# Calculated formation energy, mean nearest-neighbour distance and density for crystals of space group C2/m

For 15 crystals of space group C2/m, formation energy, mean nearest-neighbour distance and density were calculated with MACE-MPA-0, using MACE 0.3.16. The results are collected below. The mean atomic mass is not a calculated result. It follows from the chemical formula.

\begin{tabular}{lrrrr}
\hline
crystal & formation energy (eV/atom) & mean nearest-neighbour distance (Å) & density (g/cm³) & mean atomic mass (u) \\
\hline
Mg5ZnO6 & -2.60 & 2.1245 & 4.025 & 23.57 \\
La2Sc8AlInN12 & -1.48 & 2.1921 & 5.219 & 39.47 \\
NaAgO2 & -0.81 & 2.1344 & 4.929 & 40.71 \\
Y2AlCu3O6 & -2.33 & 1.9276 & 4.972 & 40.95 \\
Y2HfTiO7 & -3.58 & 1.9688 & 4.885 & 46.92 \\
YSc3In2P6 & -0.90 & 2.6948 & 4.306 & 53.27 \\
Mn2Fe3 & 0.06 & 2.4255 & 8.351 & 55.48 \\
HfTiSi4 & -0.57 & 2.5162 & 6.141 & 56.45 \\
HfO2 & -3.69 & 2.0022 & 7.882 & 70.16 \\
Hf5C5O2 & -1.31 & 1.9418 & 11.291 & 82.04 \\
Sn2SeS & -0.42 & 2.9568 & 5.470 & 87.11 \\
Ni5Au2 & 0.11 & 2.5847 & 12.630 & 98.20 \\
Sb4Te3Se3 & -0.20 & 2.9095 & 5.754 & 110.68 \\
Pt4SiGe & -0.39 & 2.4672 & 15.424 & 146.84 \\
FePt3 & -0.16 & 2.7150 & 17.779 & 160.27 \\
\hline
\end{tabular}

Crystals with higher formation energies mostly have larger mean nearest-neighbour distances as well. The trend does not always hold. Mn2Fe3 has a higher formation energy than YSc3In2P6 (0.06 eV/atom against -0.90 eV/atom), yet its mean nearest-neighbour distance is smaller: 2.4255 Å compared with 2.6948 Å.